Calculated change in volume per atom and distance to the site's neighbours for point defects in crystals that contain hafnium

For 10 point defects in crystals that contain hafnium the change in volume per atom and distance to the site's neighbours were computed with MACE-MPA-0, using MACE, and the results are listed below.

| crystal | crystal structure | defect | change in volume (%) | mean distance to neighbours (Å) |
|---|---|---|---|---|
| HfTiW4 | F-43m | 6.25% Nb | 0.4 | 2.7005 |
| ZrHfN2 | P4/mmm | 12.5% Pb, +1% biaxial strain in the (001) plane | 1.1 | 2.3546 |
| HfWO5 | Pmm2 | 5% N | 0.3 | 1.9445 |
| HfTaC2 | R-3m | 12.5% N | −0.8 | 2.2839 |
| HfFe2 | cubic Laves | 6.25% Ta | −0.4 | 2.9107 |
| Zr3Hf3N4O6 | Cm | 11.1% V | −1.0 | 2.1209 |
| HfTaSi | Fmmm | 8.33% Nb | 0.1 | 3.0997 |
| ZrHf2Ni4Sb4 | I-42m | Co-doped, cell of 44 atoms | 0.0 | 2.5835 |
| Hf2TiVO8 | Cm | 4.17% N | 0.3 | 1.9644 |
| Hf6NiSb2 | P-62m | 16.7% Bi | 0.7 | 3.0102 |

For these crystals, knowing the distance to the site's neighbours does not help much in guessing the change in volume per atom. The change in volume per atom is largest for ZrHfN2 with 12.5% Pb, with 1.1 %, and smallest for Zr3Hf3N4O6 with 11.1% V, with −1.0 %.